This table covers 8 films with (110) faces that contain aluminium. For each, it gives the work function and density of states near the Fermi level, calculated with PBEsol in Quantum ESPRESSO 7.5.

| crystal | crystal structure | film | work function (eV) | DOS within 0.2 eV of the Fermi level (states/eV per atom) |
|---|---|---|---|---|
| Hf3TaAl4(110) | – | 12 Å, Ta at the surface | 3.933 | 0.69 |
| Al5Sb2P3(110) | – | 10 Å, Sb at the surface | 4.361 | 0.10 |
| Al2FeIr(110) | Heusler | 6.2 Å | 4.838 | 1.11 |
| Al4Ni3Pt(110) | P4/mmm | 6.1 Å | 4.852 | 0.44 |
| Al2NiPt(110) | P4/mmm | 10.5 Å | 4.861 | 0.41 |
| AlGaNiRu(110) | P4mm | 8.4 Å | 4.877 | 0.55 |
| Al2CoNi(110) | P4/mmm | 6.0 Å | 4.904 | 0.69 |
| AlRe2B2(110) | Cmmm | 11.7 Å | 4.937 | 0.49 |

The work function ranges from 3.933 eV for Hf3TaAl4(110) to 4.937 eV for AlRe2B2(110). Density of states near the Fermi level and work function vary without a clear pattern across the table.